**Computed distance to the site's neighbours, maximum gap near the Fermi level and change in volume per atom of point defects in crystals that contain tellurium**

The table lists distance to the site's neighbours, maximum gap near the Fermi level and change in volume per atom for 13 point defects in crystals that contain tellurium, all calculated with rVV10 in the unnamed plane-wave code.

| crystal | crystal structure | defect | mean distance to neighbours (Å) | max. gap near the Fermi level (eV) | change in volume (%) |
|---|---|---|---|---|---|
| GeSb2Te4 | R3m | Pb-doped, cell of 28 atoms | 3.10 | 0.238 | 1.9 |
| Ge2Sb2Te5 | P-3m1 | Bi-doped, cell of 36 atoms | 3.17 | 0.265 | 1.2 |
| As2Te3 | P-1 | Bi-doped, cell of 50 atoms | 3.05 | 0.368 | 1.0 |
| Sc2Ge2Te5 | P-3m1 | Sn-doped, cell of 36 atoms | 3.16 | 0.764 | 0.8 |
| MoTeS | R3m | 14.3% As | 2.58 | 0.299 | 0.0 |
| SiBi4Te7 | P-3m1 | 6.25% Pb | 3.25 | 0.371 | -0.1 |
| GeBi2Sb2Te7 | P3m1 | In-doped, cell of 36 atoms | 3.12 | 0.335 | -0.2 |
| W4Te3Se5 | Pm | V-doped, cell of 24 atoms | 2.59 | 0.635 | -0.5 |
| WTe2 | P6_3/mmc | Cr-doped, cell of 24 atoms | 2.70 | 0.572 | -0.6 |
| Sb2Te3 | R-3m | Nb-doped, cell of 35 atoms | 2.91 | 0.209 | -0.8 |
| YSiTe3 | P-31m | Cl-doped, cell of 30 atoms | 2.73 | 0.706 | -1.2 |
| ScGe2SbTe5 | P3m1 | 25% Li | 3.00 | 0.330 | -1.5 |
| GeBi2Te4 | R3m | 25% As | 3.06 | 0.331 | -8.2 |

In this set, maximum gap near the Fermi level and change in volume per atom appeared unrelated. The largest maximum gap near the Fermi level was found for Sn-doped Sc2Ge2Te5, at 0.764 eV. The smallest maximum gap near the Fermi level was that of Nb-doped Sb2Te3, at 0.209 eV.